Here we look at 12 crystals of space group P31m. The table shows their band gaps. We calculated these values with LDA, using SIESTA. All structures had been relaxed in advance. That relaxation used PBEsol, a different method. The mean atomic mass was not computed by the program. It is simply worked out from the formula.

| crystal | band gap (eV) | mean atomic mass (u) |
|---|---|---|
| TiOsSb | 0.000 | 120 |
| FeCo3Ni3Pd2 | 0.000 | 69 |
| TiOsAs | 0.000 | 104 |
| Al2Ga3InSb6 | 0.000 | 92 |
| Fe2Co3Ni3Pd | 0.000 | 63 |
| SiGe5C6 | 0.719 | 39 |
| Mg3Zn3CdHg5S12 | 0.825 | 74 |
| Mg3Zn3Cd4Hg2S12 | 1.333 | 63 |
| Mg2Zn3CdO6 | 1.353 | 38 |
| Al5InAs6 | 1.496 | 58 |
| Al5GaN6 | 3.965 | 24 |
| AlB5N6 | 5.014 | 14 |

- Now compare the band gap with the mean atomic mass. Crystals with a larger band gap mostly have a lower mean atomic mass. This is a tendency, not a strict rule.
- Here is one exception. The band gap of Mg3Zn3CdHg5S12 is 0.825 eV, and that of Fe2Co3Ni3Pd is 0.000 eV. So Mg3Zn3CdHg5S12 has the larger band gap. But the mean atomic mass of Mg3Zn3CdHg5S12 is higher: 74 u, compared with 63 u for Fe2Co3Ni3Pd.
- The same kind of exception appears with Mg3Zn3Cd4Hg2S12 and SiGe5C6. With 1.333 eV, Mg3Zn3Cd4Hg2S12 has the larger band gap of the two, since SiGe5C6 has 0.719 eV. Its mean atomic mass, however, is higher. It is 63 u for Mg3Zn3Cd4Hg2S12 and 39 u for SiGe5C6.
- Some crystals contain aluminium. There are 4 of them. On average, their band gap is 2.619 eV. For the others, the average is 0.529 eV.